Using the unnamed code at the r2SCAN level, we have calculated the mean nearest-neighbour distance and transverse speed of sound of 12 crystals of space group P-3m1, and the table below sets them side by side.

| crystal | mean nearest-neighbour distance (Å) | transverse speed of sound (km/s) |
|---|---|---|
| BaSrLi2Bi2 | 3.104 | 2.05 |
| Sn3SeS2 | 2.927 | 2.43 |
| LaMg2Ge2 | 2.815 | 2.57 |
| Ta2NbGe3 | 2.614 | 2.67 |
| AlCu2Ru | 2.583 | 2.98 |
| Ba2SrF6 | 2.579 | 2.40 |
| Zr2BC | 2.393 | 4.21 |
| ZrTaC2 | 2.274 | 4.49 |
| TaNb2C3 | 2.230 | 4.70 |
| HfNb2CN2 | 2.208 | 4.11 |
| Sr3Zr2RuO9 | 2.179 | 3.72 |
| ScGaCu2O4 | 1.888 | 3.17 |

We can see a general tendency here: where the mean nearest-neighbour distance is larger, the transverse speed of sound is mostly lower. ZrTaC2 is one case that doesn't fit. Its mean nearest-neighbour distance of 2.274 Å is larger than the 1.888 Å of ScGaCu2O4. Its transverse speed of sound of 4.49 km/s is higher than the 3.17 km/s of ScGaCu2O4. A further exception appears when we compare LaMg2Ge2 with Ba2SrF6. Although LaMg2Ge2 has a larger mean nearest-neighbour distance than Ba2SrF6, 2.815 Å as opposed to 2.579 Å, its transverse speed of sound is higher, at 2.57 km/s compared with 2.40 km/s. The mean nearest-neighbour distance is largest for BaSrLi2Bi2, where it reaches 3.104 Å, and smallest for ScGaCu2O4, where it comes to 1.888 Å.